Below are 12 point defects in crystals that contain oxygen. The columns give their gap between filled and empty levels and maximum atomic spin moment. These values come from PBEsol calculations in the unnamed code.

```json
[
  {"crystal": "BaNi2As2O8", "crystal structure": "R-3", "defect": "P-doped, cell of 52 atoms", "gap between filled and empty levels (eV)": 1.04, "max. spin moment of an atom (μB)": 1.569},
  {"crystal": "ZrHfSi2O8", "crystal structure": "Cm", "defect": "25% V", "gap between filled and empty levels (eV)": 0.44, "max. spin moment of an atom (μB)": 0.662},
  {"crystal": "La2O3", "crystal structure": "P-3m1", "defect": "Eu-doped, cell of 45 atoms", "gap between filled and empty levels (eV)": 0.20, "max. spin moment of an atom (μB)": 6.047},
  {"crystal": "SrTiO3", "crystal structure": "P4/mmm", "defect": "N-doped, +1.5% biaxial strain in the (001) plane, cell of 30 atoms", "gap between filled and empty levels (eV)": 0.20, "max. spin moment of an atom (μB)": 0.458},
  {"crystal": "LaGaS2O", "crystal structure": "Pbcm", "defect": "P-doped, cell of 40 atoms", "gap between filled and empty levels (eV)": 0.19, "max. spin moment of an atom (μB)": 0.260},
  {"crystal": "LuVO4", "crystal structure": "I4_1/a", "defect": "close pair of Se dopants, cell of 24 atoms", "gap between filled and empty levels (eV)": 0.12, "max. spin moment of an atom (μB)": 0.701},
  {"crystal": "LaSc2RuO6", "crystal structure": "R3", "defect": "P-doped, cell of 40 atoms", "gap between filled and empty levels (eV)": 0.00, "max. spin moment of an atom (μB)": 0.686},
  {"crystal": "Na3VO4", "crystal structure": "I-42m", "defect": "Sn-doped, +2.4% biaxial strain in the (001) plane, cell of 32 atoms", "gap between filled and empty levels (eV)": 0.00, "max. spin moment of an atom (μB)": 0.157},
  {"crystal": "LiLa2FeO6", "crystal structure": "R-3", "defect": "Ca-doped, cell of 40 atoms", "gap between filled and empty levels (eV)": 0.00, "max. spin moment of an atom (μB)": 2.203},
  {"crystal": "La2ReO5", "crystal structure": "P4/n", "defect": "O vacancy (site 3 of 4), cell of 31 atoms", "gap between filled and empty levels (eV)": 0.00, "max. spin moment of an atom (μB)": 0.000},
  {"crystal": "MgZnO2", "crystal structure": "P-4m2", "defect": "Zn vacancy, cell of 31 atoms", "gap between filled and empty levels (eV)": 0.00, "max. spin moment of an atom (μB)": 0.268},
  {"crystal": "HfTiO4", "crystal structure": "F-43m", "defect": "Er-doped, cell of 24 atoms", "gap between filled and empty levels (eV)": 0.00, "max. spin moment of an atom (μB)": 3.058}
]
```

The gap between filled and empty levels and the maximum atomic spin moment seem unrelated in this set. Of all crystals here, Eu-doped La2O3 has the largest maximum atomic spin moment. Its value is 6.047 μB. The smallest maximum atomic spin moment is that of the O vacancy in La2ReO5, at 0.000 μB.